We report the volume per atom and lattice parameter c of 9 crystals with the wurtzite structure. The values were obtained from PET-MAD-S 1.6+D3(BJ) calculations in UPET.

| crystal | volume per atom (Å³) | c (Å) |
|---|---|---|
| HgSe | 29.3 | 7.17 |
| CdSe | 28.3 | 7.04 |
| SiSn | 27.0 | 6.98 |
| AgCl | 26.3 | 6.78 |
| CdS | 25.0 | 6.70 |
| ZnSe | 22.4 | 6.54 |
| LiCl | 20.0 | 6.22 |
| BP | 11.6 | 5.28 |
| SiC | 10.3 | 5.03 |

Sorted by volume per atom, the crystals fall in exactly the same order as when sorted by lattice parameter c. Along ZnSe 6.54 Å, CdSe 7.04 Å, HgSe 7.17 Å, where only one element changes down a group, each step raises the lattice parameter c.

Separating the 3 crystals that contain selenium from the rest gives mean lattice parameter c values of 6.92 Å and 6.17 Å, respectively. The lattice parameter c is largest for HgSe and smallest for SiC.